We report the band gaps of 10 crystals of space group I4_1/amd, calculated at the LDA level with GPAW. The column for mean atomic mass is taken from the formula and is not a result of the calculations.

| crystal | band gap (eV) | mean atomic mass (u) |
|---|---|---|
| LiAlO2 | 6.22 | 16.48 |
| SiO2 | 6.26 | 20.03 |
| YPO4 | 6.03 | 30.65 |
| GeO2 | 2.52 | 34.88 |
| ScInN2 | 1.67 | 46.95 |
| SnO2 | 1.86 | 50.24 |
| WO2 | 0.00 | 71.95 |
| AlSb | 0.00 | 74.37 |
| Ge2Sn | 0.00 | 87.99 |
| Sn | 0.00 | 118.71 |

The series SiO2 6.26 eV, GeO2 2.52 eV, SnO2 1.86 eV differs only in one element, taken from successive rows of the same group, and shows a steady decrease in the band gap. In broad terms, the mean atomic mass tends to be lower where the band gap is larger.

Comparing SiO2 with LiAlO2 illustrates a departure from the trend. With a band gap of 6.26 eV against 6.22 eV, SiO2 might be expected to follow the pattern, yet its mean atomic mass of 20.03 u is higher than the 16.48 u found for LiAlO2. Averaged over the 6 crystals that contain oxygen, the band gap is 3.81 eV. For the other crystals the mean is 0.42 eV.